Crystals that contain iridium: degree of spin polarisation near the Fermi level, Fermi velocity and formation energy

We have now calculated the degree of spin polarisation near the Fermi level, Fermi velocity and formation energy for 12 crystals that contain iridium, using PBEsol in VASP, and the results are collected in the table.

```
crystal            degree of spin polarisation (%)  mean Fermi velocity (×10⁵ m/s)  formation energy (eV/atom)
FeIr2Sn (Heusler)                             70.1                            1.73                      0.0787
Ni3Ir (Pmm2)                                  37.0                            1.82                      0.0474
AlCo2Ir (Immm)                                53.5                            2.30                     -0.2481
AlCo2Ir (P4/mmm)                               2.4                            2.59                     -0.2236
GaFe2Ir (Heusler)                             49.6                            2.76                     -0.0060
NiCuIr (P3m1)                                 12.9                            2.77                      0.0746
Co2IrMo (P4/mmm)                               9.7                            2.87                     -0.1241
Co2RhIr (R-3m)                                11.8                            3.53                      0.0740
CoIr (C2/m)                                   13.0                            3.57                      0.0224
CoIrRu (I4mm)                                  1.7                            3.95                      0.0696
Co2IrRu (P4/mmm)                               0.1                            3.99                      0.0807
CoIr3 (Pmmm)                                   4.7                            4.09                      0.0150
```

The degree of spin polarisation near the Fermi level ranges from 0.1 % for Co2IrRu up to 70.1 % for FeIr2Sn. Where the Fermi velocity is higher, the degree of spin polarisation near the Fermi level is usually lower. A case that breaks the pattern is CoIr next to AlCo2Ir (P4/mmm). Its Fermi velocity is higher, 3.57 ×10⁵ m/s compared with 2.59 ×10⁵ m/s, and still its degree of spin polarisation near the Fermi level is higher, 13.0 % compared with 2.4 %. With a Fermi velocity of 2.76 ×10⁵ m/s for GaFe2Ir and 2.77 ×10⁵ m/s for NiCuIr, the two are close, yet the degree of spin polarisation near the Fermi level is 49.6 % for GaFe2Ir and 12.9 % for NiCuIr.